Formation energy and volume per atom, calculated for crystals that contain boron

This table holds calculated formation energy and volume per atom for 20 crystals that contain boron. The method was PBEsol, and the program was VASP 6.6.1.

| crystal | structure | formation energy (eV/atom) | volume per atom (Å³) |
|---|---|---|---|
| NaBF4 | Cmcm | −2.967 | 12.0 |
| B2O3 | Cmc2_1 | −2.491 | 7.5 |
| BPO4 | P1 | −2.292 | 10.0 |
| Al2GaBN4 | Pm | −1.052 | 9.5 |
| Al3In2BN6 | P1 | −0.881 | 10.9 |
| VWB2 | Amm2 | −0.713 | 9.6 |
| ScZrBC2 | Cmcm | −0.682 | 11.6 |
| LaYRu6B4 | P6/mmm | −0.435 | 13.1 |
| Al3BAs2P2 | Pm | −0.288 | 19.1 |
| ScIn6BN8 | P-42m | −0.258 | 13.7 |
| TiNi2B | Heusler | −0.197 | 10.3 |
| B4SbP3 | Amm2 | −0.111 | 13.1 |
| Ga3InBAs5 | R3m | −0.073 | 21.9 |
| GaIn2BN4 | P3m1 | −0.050 | 12.0 |
| Al4BSb2As3 | R3m | −0.008 | 23.6 |
| VZn2BAs4 | I-4 | 0.091 | 19.5 |
| In6BAs2P5 | I4mm | 0.099 | 20.4 |
| LiCdB2 | P-3m1 | 0.222 | 12.1 |
| LiCdB2 | P-6m2 | 0.230 | 12.1 |
| AlB3Sb2As2 | Pm | 0.310 | 18.3 |

As a rule, though not in every case, the crystals with a larger volume per atom also have a higher formation energy. An exception is Ga3InBAs5. Its volume per atom, 21.9 Å³, is larger than that of LiCdB2 (P-6m2), 12.1 Å³, but its formation energy, −0.073 eV/atom, is lower than the 0.230 eV/atom of LiCdB2 (P-6m2).

Not all of these crystals are necessarily possible to make, which these calculations cannot show, and some exist only on paper.